Calculated maximum gap near the Fermi level and change in volume per atom for point defects in crystals that contain titanium

Calculated values of maximum gap near the Fermi level and change in volume per atom are given for 8 point defects in crystals that contain titanium. The calculations used PBEsol in VASP 6.6.1.

| crystal | crystal structure | defect | max. gap near the Fermi level (eV) | change in volume (%) |
|---|---|---|---|---|
| Sr2TiO4 | I4/mmm | 12.5% Se | 1.8 | 26.401 |
| Mg2TiO4 | spinel | 3.12% Cl | 3.5 | 2.117 |
| ZrTiO4 | C2/m | Nb-doped, cell of 36 atoms | 2.8 | 1.113 |
| Mg4TiSiO8 | P3m1 | 4.17% F | 4.4 | 0.501 |
| Hf2TiVO8 | Cm | 6.25% N | 1.8 | 0.311 |
| ZrHfTi2O8 | Imm2 | V-doped, cell of 36 atoms | 1.6 | -0.463 |
| BaSrTi2O6 | Pm | 12.5% V | 1.3 | -0.869 |
| SrTiO3 | cubic perovskite | Ni-doped, cell of 40 atoms | 0.5 | -1.535 |

The maximum gap near the Fermi level and the change in volume per atom broadly move together: crystals with a larger maximum gap near the Fermi level generally have a larger change in volume per atom. For Mg4TiSiO8 with 4.17% F and Sr2TiO4 with 12.5% Se the order is different: Mg4TiSiO8 with 4.17% F has the larger maximum gap near the Fermi level (4.4 eV versus 1.8 eV), while its change in volume per atom (0.501 %) is smaller than that of Sr2TiO4 with 12.5% Se (26.401 %). Values of change in volume per atom range from -1.535 % for Ni-doped SrTiO3 to 26.401 % for Sr2TiO4 with 12.5% Se.